# Calculated band gap, energy above the bulk and mean nearest-neighbour distance for single layers that contain tellurium

We calculated band gap, energy above the bulk and mean nearest-neighbour distance for 10 single layers that contain tellurium with rev-vdW-DF2, running VASP 6.6.1. The values follow.

```
crystal      band gap (eV)  energy above the bulk (J/m²)  mean nearest-neighbour distance (Å)
GeSnTeS               0.59                           0.5                                2.649
GaInTeSe              1.21                           0.3                                2.605
BiSb5Te9              0.72                           0.4                                3.044
TaPtTe2Se2            0.00                           0.4                                2.604
Mo2Te3S               1.10                           0.4                                2.569
Ge2Bi3SbTe8           0.93                           0.3                                3.011
Pt3Te2Se4             0.00                           0.6                                2.589
BiSbTe3               0.77                           0.4                                3.071
Ga2TeS                0.85                           0.3                                2.485
CrCuTe2               0.00                           0.4                                2.635
```

No clear link between mean nearest-neighbour distance and energy above the bulk appears here. The largest mean nearest-neighbour distance is that of BiSbTe3, at 3.071 Å, and the smallest is that of Ga2TeS, at 2.485 Å. With mean nearest-neighbour distance 2.605 Å for GaInTeSe and 2.589 Å for Pt3Te2Se4, the two are close, yet their energies above the bulk differ clearly: 0.3 J/m² against 0.6 J/m².